# On the lattice parameter a, density of states near the Fermi level and formation energy of crystals of space group P4/nmm that contain silicon

The table below lists the lattice parameter a, density of states near the Fermi level and formation energy of 6 crystals of space group P4/nmm that contain silicon, as they were calculated with PBE+D3(BJ) in VASP 6.6.1. The mean atomic mass was not a result of the calculations. It followed directly from the formula.

| crystal | a (Å) | DOS within 0.2 eV of the Fermi level (states/eV per atom) | formation energy (eV/atom) | mean atomic mass (u) |
|---|---|---|---|---|
| NaAlSi | 4.0769 | 0.139 | -0.106 | 26.0 |
| LiAlSi | 3.9420 | 0.165 | -0.157 | 20.7 |
| HfSiTe | 3.6477 | 0.173 | -0.779 | 111.4 |
| AlAgSi | 3.8763 | 0.279 | 0.151 | 54.3 |
| MgAlSi | 3.9381 | 0.357 | -0.041 | 26.5 |
| SiSnTe | 3.7161 | 0.422 | 0.115 | 91.5 |

The lattice parameter a ranged from 3.6477 Å for HfSiTe to 4.0769 Å for NaAlSi. The mean atomic mass and the lattice parameter a largely ran against each other: a higher mean atomic mass usually came with a smaller lattice parameter a. An exception was found in NaAlSi and LiAlSi. Although the mean atomic mass was higher for NaAlSi (26.0 u) than for LiAlSi (20.7 u), the lattice parameter a of NaAlSi was larger: 4.0769 Å against 3.9420 Å.